Table of gap between filled and empty levels, substitution energy and distance to the site's neighbours for cobalt-doped crystals that contain oxygen

The 11 cobalt-doped crystals that contain oxygen in this table are compared by gap between filled and empty levels, substitution energy and distance to the site's neighbours. The calculations used r2SCAN and were run in the unnamed code.

| crystal | crystal structure | defect | gap between filled and empty levels (eV) | substitution energy (eV) | mean distance to neighbours (Å) |
|---|---|---|---|---|---|
| LaAlO3 | R-3c | Co-doped, cell of 40 atoms | 0.90 | 5.945 | 1.97 |
| AlCuO2 | P6_3/mmc | Co-doped, cell of 32 atoms | 1.32 | 4.646 | 1.92 |
| ZnO | wurtzite | Co-doped, cell of 48 atoms | 0.09 | 1.146 | 1.98 |
| AlAgO2 | P6_3/mmc | Co-doped, cell of 32 atoms | 1.65 | 4.722 | 1.93 |
| AlGaO3 | R-3 | Co-doped, cell of 40 atoms | 0.00 | 2.999 | 2.02 |
| BiFeO3 | R3c | Co-doped, cell of 30 atoms | 0.00 | 1.559 | 2.03 |
| Mg2Al3GaO8 | R-3m | Co-doped, cell of 28 atoms | 2.44 | 4.937 | 1.94 |
| CrFeO3 | R-3 | Co-doped, cell of 40 atoms | 0.00 | 1.337 | 1.96 |
| ZnGa2O4 | spinel | Co-doped, cell of 28 atoms | 2.34 | 1.857 | 1.93 |
| InCuO2 | R-3m | Co-doped, cell of 28 atoms | 0.23 | 1.946 | 2.06 |
| ZnAl2O4 | spinel | Co-doped, cell of 28 atoms | 2.46 | 1.211 | 1.95 |

Of the crystals in the table, 6 contain aluminium. Their mean gap between filled and empty levels is 1.46 eV, against 0.53 eV for the remaining crystals. Crystals with a larger gap between filled and empty levels tend to have a smaller distance to the site's neighbours. Co-doped ZnAl2O4 and Co-doped AlCuO2 run against this tendency. Although the gap between filled and empty levels of Co-doped ZnAl2O4 is larger, 2.46 eV as against 1.32 eV, its distance to the site's neighbours (1.95 Å) is larger than that of Co-doped AlCuO2 (1.92 Å). All defects considered are neutral. Their energies are given for atoms exchanged with the pure elements.